Recorded below are the Drude plasma energy and lattice parameter a of 10 crystals of the CsCl type. Every value was calculated with RPBE using VASP.

```
crystal  Drude plasma energy (eV)  a (Å)
CoB                         4.949   2.49
ZrRu                        4.533   3.29
LaZn                        4.404   3.81
GaRu                        7.184   3.05
AlRu                        7.590   3.02
ZrOs                        4.720   3.30
AlRh                        4.780   3.02
AlIr                        4.349   3.03
YZn                         4.146   3.62
TiRu                        4.562   3.10
```

The lattice parameter a and the Drude plasma energy broadly run against each other: crystals whose lattice parameter a is larger mostly have a lower Drude plasma energy. The tendency fails for ZrOs relative to AlIr: the lattice parameter a is larger for ZrOs (3.30 Å, as against 3.03 Å), whereas the Drude plasma energy is higher (4.720 eV, as against 4.349 eV). The lattice parameter a ranges from 2.49 Å for CoB to 3.81 Å for LaZn. AlRu and AlIr have almost the same lattice parameter a (3.02 Å and 3.03 Å) but a clearly different Drude plasma energy (7.590 eV and 4.349 eV).